**Density and lattice parameter a in a set of crystals of space group P3m1 that contain selenium**

This table collects calculated density and lattice parameter a for 13 crystals of space group P3m1 that contain selenium, obtained with PW91 in SIESTA 5.4.2.

```
crystal   density (g/cm³)  a (Å)
HgCdSe2             6.615   4.40
Cd3SeS2             4.870   4.25
Zn8SeS7             4.208   3.86
Zn2TeSe             5.329   4.21
Hg3SeS2             7.296   4.30
Cd3TeSeS            5.213   4.41
MgCd2Se3            4.727   4.32
Mg8SeS7             2.145   4.09
Zn2SeS              4.640   3.94
Cd2SeS              5.094   4.26
Zn6SeS5             4.250   3.87
Cd8SeS7             4.793   4.19
Hg2SeS              7.620   4.32
```

Cd3TeSeS has the largest lattice parameter a in the table, 4.41 Å, and Zn8SeS7 has the smallest, 3.86 Å. As a tendency, the density increases with the lattice parameter a, so crystals with a larger lattice parameter a mostly show a higher density. MgCd2Se3 and Zn2TeSe break the pattern. The lattice parameter a is 4.32 Å for MgCd2Se3 and 4.21 Å for Zn2TeSe, yet the density of MgCd2Se3, 4.727 g/cm³, is lower than the 5.329 g/cm³ of Zn2TeSe. Although Hg3SeS2 and MgCd2Se3 are close in lattice parameter a (4.30 Å against 4.32 Å), their densities are clearly apart: 7.296 g/cm³ for Hg3SeS2 and 4.727 g/cm³ for MgCd2Se3.